## Point defects in crystals that contain sulfur and their distance to the site's neighbours and maximum gap near the Fermi level

We calculated the distance to the site's neighbours and maximum gap near the Fermi level of 8 point defects in crystals that contain sulfur with rVV10 in VASP. The results are collected in the table below.

| crystal | crystal structure | defect | mean distance to neighbours (Å) | max. gap near the Fermi level (eV) |
|---|---|---|---|---|
| SnS2 | P6_3mc | 5.56% Se | 2.60 | 0.94 |
| Ge4SnTe4S | R3m | Bi-doped, cell of 30 atoms | 2.89 | 0.45 |
| PtSnS4 | P-3m1 | Sb-doped, cell of 24 atoms | 2.65 | 0.58 |
| HfS2 | CdI2 type | Gd-doped, cell of 27 atoms | 2.73 | 1.05 |
| Sb2S3 | Pnma | Pb-doped, cell of 40 atoms | 2.88 | 1.16 |
| MoS2 | – | 12.5% P, sheet | 2.43 | 1.22 |
| GaS | R-3m | 12.5% Al | 2.36 | 1.09 |
| S | P3_221 | Co-doped, cell of 27 atoms | 2.18 | 0.43 |

Bi-doped Ge4SnTe4S has the largest distance to the site's neighbours, 2.89 Å. Co-doped S has the smallest, 2.18 Å. In this table, the distance to the site's neighbours and the maximum gap near the Fermi level show no clear relation. Although Bi-doped Ge4SnTe4S and Pb-doped Sb2S3 are almost equal in distance to the site's neighbours (2.89 Å, 2.88 Å), they differ clearly in maximum gap near the Fermi level (0.45 eV, 1.16 eV).